Mean nearest-neighbour distance and density of crystals that contain tin

Using VASP at the TPSS level, we obtain the mean nearest-neighbour distance and density for 11 crystals that contain tin. The table below summarizes them. We derive the mean atomic mass from the formula alone, not from the calculations.

<table>
<tr><th>crystal</th><th>structure</th><th>mean atomic mass (u)</th><th>mean nearest-neighbour distance (Å)</th><th>density (g/cm³)</th></tr>
<tr><td>SnO2</td><td>Fd-3m</td><td>50.24</td><td>1.9344</td><td>2.81</td></tr>
<tr><td>ScInSnC2</td><td>P-4m2</td><td>60.50</td><td>2.4264</td><td>4.89</td></tr>
<tr><td>Si6Ge7Sn</td><td>R3m</td><td>56.83</td><td>2.4321</td><td>4.13</td></tr>
<tr><td>Ge7Sn</td><td>Cm</td><td>78.39</td><td>2.5060</td><td>5.17</td></tr>
<tr><td>GeSn</td><td>P2/c</td><td>95.67</td><td>2.7537</td><td>6.80</td></tr>
<tr><td>MgAuSn</td><td>half-Heusler</td><td>113.33</td><td>2.8043</td><td>8.31</td></tr>
<tr><td>PdSn</td><td>R-3m</td><td>112.56</td><td>2.8126</td><td>9.94</td></tr>
<tr><td>BaPtSn</td><td>P-6m2</td><td>150.37</td><td>2.9822</td><td>8.45</td></tr>
<tr><td>CaSn2Sb2</td><td>P-3m1</td><td>104.20</td><td>3.0969</td><td>5.37</td></tr>
<tr><td>In2AuSn2</td><td>I4mm</td><td>132.81</td><td>3.1328</td><td>9.02</td></tr>
<tr><td>Ca2Sn</td><td>antifluorite</td><td>66.29</td><td>3.2780</td><td>3.04</td></tr>
</table>

A larger mean nearest-neighbour distance tends to go with a higher mean atomic mass in this table. Ca2Sn and MgAuSn depart from the trend. With a mean nearest-neighbour distance of 3.2780 Å, Ca2Sn exceeds MgAuSn (2.8043 Å), yet the mean atomic mass of Ca2Sn, 66.29 u, is lower than that of MgAuSn, 113.33 u. Among these crystals, Ca2Sn has the largest mean nearest-neighbour distance, 3.2780 Å, and SnO2 the smallest, 1.9344 Å.